### How crystals of three elements compare in longitudinal speed of sound, minimum optical phonon frequency and shear modulus

The table below lists the longitudinal speed of sound, minimum optical phonon frequency and shear modulus of 9 crystals of three elements, all calculated with EAM in LAMMPS.

```
crystal    structure  longitudinal speed of sound (km/s)  min. optical phonon at Γ (cm⁻¹)  shear modulus (GPa)
Fe2PdPt         Cmmm                               4.531                               52                 58.1
TaAl6Cu       P4/mmm                               4.778                               90                 25.0
Fe3Co2Ni      P4/mmm                               5.420                              141                 59.0
FeNi2Au         Pmma                               3.828                               72                 36.2
Fe7Co4Ni3         Pm                               4.888                              108                 44.6
Fe2Ni5Pd        Pmmm                               5.010                              125                 58.1
CoNiPd         P-6m2                               4.704                              -52                 47.9
TaW3Mo          Fmm2                               5.116                               69                127.2
Co2Ni3Cu3      P-4m2                               5.343                              142                 72.1
```

Of all the crystals here, Co2Ni3Cu3 has the highest minimum optical phonon frequency (142 cm⁻¹) and CoNiPd the lowest (-52 cm⁻¹). There is a clear tendency here for a higher longitudinal speed of sound to come with a higher minimum optical phonon frequency. CoNiPd and FeNi2Au go against this trend. CoNiPd has the higher longitudinal speed of sound (4.704 km/s against 3.828 km/s), yet its minimum optical phonon frequency is lower, at -52 cm⁻¹ against 72 cm⁻¹. Among the 3 crystals that contain palladium, the mean minimum optical phonon frequency is 42 cm⁻¹. The remaining crystals average 104 cm⁻¹.

Phonon frequencies below zero in the table are really imaginary ones, listed as negative numbers for convenience. Wherever they appear, the structure as given is not stable.